Here are 17 crystals that contain carbon. Their volume per atom, density of states near the Fermi level and density were calculated with PW91 in VASP.

```
crystal	structure	volume per atom (Å³)	DOS within 0.2 eV of the Fermi level (states/eV per atom)	density (g/cm³)
Si3Ge2C	P3m1	18.1	0.11	3.703
MoSiC2	P6_3mc	11.8	0.36	5.225
Sn7C	Amm2	30.9	0.31	5.659
Mn3AlC	Pm-3m	11.0	0.78	6.174
GeSn4C3	P3m1	19.4	0.24	6.234
NbVBC	R3m	10.7	0.49	6.462
ScHgC2	P4/nmm	16.8	0.41	6.666
TiSnPbC	P3m1	21.7	0.64	7.365
NbC	rock salt	11.5	0.38	7.588
Mn3InC	Pm-3m	12.0	0.98	8.099
Pb7C	Amm2	34.0	0.44	8.915
TiWC	I-4m2	13.0	0.57	10.341
TaNbC2	R-3m	11.4	0.35	10.861
HfMoCO	P3m1	11.5	0.42	10.883
WMoC	R3m	12.5	0.51	12.880
HfWC2	R-3m	11.4	0.28	14.100
Ta2C	CdI2 type	14.0	0.24	14.743
```

The density of states near the Fermi level says little about the volume per atom here. Mn3InC tops the table in density of states near the Fermi level with 0.98 states/eV per atom, while Si3Ge2C sits at the bottom with 0.11 states/eV per atom. PW91 usually gives volumes slightly larger than measured, and so densities slightly too low. Keep in mind that this type of calculation doesn't establish that every crystal listed can be made. Some are hypothetical.